**Calculated change in volume per atom, distance to the site's neighbours and gap between filled and empty levels of nitrogen-doped crystals**

Here we look at 7 nitrogen-doped crystals. For each of them the table gives the change in volume per atom, distance to the site's neighbours and gap between filled and empty levels, calculated with PBEsol in Quantum ESPRESSO.

```
crystal  crystal structure                                                                defect  change in volume (%)  mean distance to neighbours (Å)  gap between filled and empty levels (eV)
SiC               wurtzite  N-doped, −0.75% biaxial strain in the (0001) plane, cell of 36 atoms                 -0.21                             1.90                                       0.0
Au2O3                 Fdd2                                             N-doped, cell of 30 atoms                  0.43                             1.95                                       0.9
Si3GeO8                P-4                                             N-doped, cell of 24 atoms                  1.38                             1.71                                       0.8
ZrSiC2                 R3m                                             N-doped, cell of 28 atoms                 -0.70                             1.97                                       0.0
Cs3CuO            P6_3/mmc                                             N-doped, cell of 30 atoms                  1.26                             2.86                                       0.6
MgZn3O4              Pm-3m                                             N-doped, cell of 32 atoms                  0.11                             2.09                                       0.0
ScTaO4               I-4m2                                             N-doped, cell of 30 atoms                  0.53                             2.11                                       0.5
```

If we compare the change in volume per atom with the gap between filled and empty levels, we see a general tendency for a larger change in volume per atom to come with a larger gap between filled and empty levels. We should not read too much into this tendency. For N-doped Cs3CuO the change in volume per atom is 1.26 % and for N-doped Au2O3 it is 0.43 %, so N-doped Cs3CuO has the larger change in volume per atom. Its gap between filled and empty levels, however, is smaller, at 0.6 eV against 0.9 eV.